A table of mean nearest-neighbour distance and density of states near the Fermi level for crystals that contain nitrogen

Using SIESTA 5.4.2 with revPBE, we calculated the mean nearest-neighbour distance and density of states near the Fermi level of 8 crystals that contain nitrogen. The results are tabulated here. The mean atomic mass is not a calculated result but follows from the formula.

| crystal | mean nearest-neighbour distance (Å) | mean atomic mass (u) | DOS within 0.2 eV of the Fermi level (states/eV per atom) |
|---|---|---|---|
| TiN (zinc blende) | 2.001 | 30.94 | 0.45 |
| Ti3NbN4 (P4/mmm) | 2.127 | 36.57 | 0.44 |
| TaNbN2 (Pmm2) | 2.235 | 75.47 | 0.05 |
| TaNb3N4 (Imm2) | 2.237 | 64.46 | 0.09 |
| Sr2HfMoN4 (C2/m) | 2.304 | 63.21 | 0.50 |
| Zn2InN (Cmcm) | 2.307 | 64.90 | 0.23 |
| ZrHfCN (Cm) | 2.308 | 73.93 | 0.24 |
| InCd2N (Cmcm) | 2.500 | 88.41 | 0.26 |

Crystals with a larger mean nearest-neighbour distance tend to have a higher mean atomic mass as well. An exception is Sr2HfMoN4, whose mean nearest-neighbour distance of 2.304 Å exceeds that of TaNbN2 (2.235 Å), yet whose mean atomic mass (63.21 u) is lower than that of TaNbN2 (75.47 u). We find the smallest mean nearest-neighbour distance for TiN, 2.001 Å, and the largest for InCd2N, 2.500 Å.